Computed density and volume per atom across crystals of space group P6/mmm

For 13 crystals of space group P6/mmm, the density and volume per atom were calculated with revPBE using VASP, and the results are given below. Unlike the other columns, the mean atomic mass comes directly from the formula, not from the calculations.

| crystal | density (g/cm³) | mean atomic mass (u) | volume per atom (Å³) |
|---|---|---|---|
| Zn | 6.7 | 65.4 | 16.14 |
| Re | 20.2 | 186.2 | 15.29 |
| Y | 4.4 | 88.9 | 33.45 |
| HfB2 | 11.0 | 66.7 | 10.07 |
| Mn | 8.3 | 54.9 | 10.95 |
| Ga | 5.8 | 69.7 | 19.86 |
| Pd | 11.1 | 106.4 | 15.95 |
| Na | 1.0 | 23.0 | 39.76 |
| Mo | 9.8 | 96.0 | 16.32 |
| In | 6.6 | 114.8 | 28.86 |
| Ni | 8.6 | 58.7 | 11.37 |
| Sr | 2.5 | 87.6 | 58.34 |
| Ca | 1.5 | 40.1 | 44.49 |

Of all entries, Re has the highest density, 20.2 g/cm³, and Na the lowest, 1.0 g/cm³. The density generally runs against the volume per atom: a larger volume per atom mostly comes with a lower density. Pd has a larger volume per atom than Mn (15.95 Å³ against 10.95 Å³), yet its density is higher: 11.1 g/cm³ against 8.3 g/cm³. Density is mean atomic mass divided by volume per atom. For Pd the mean atomic mass is 106.4 u, for Mn it is 54.9 u. This larger mass more than offsets the larger volume per atom of Pd, which makes Pd the denser crystal. Re and HfB2 also break the tendency: Re has the larger volume per atom, 15.29 Å³ compared with 10.07 Å³, while its density of 20.2 g/cm³ is higher than the 11.0 g/cm³ of HfB2. Re is denser than HfB2 even though it has the larger volume per atom. The reason is the mean atomic mass: 186.2 u for Re against 66.7 u for HfB2. Density is mean atomic mass divided by volume per atom, so the heavier atoms outweigh the extra volume.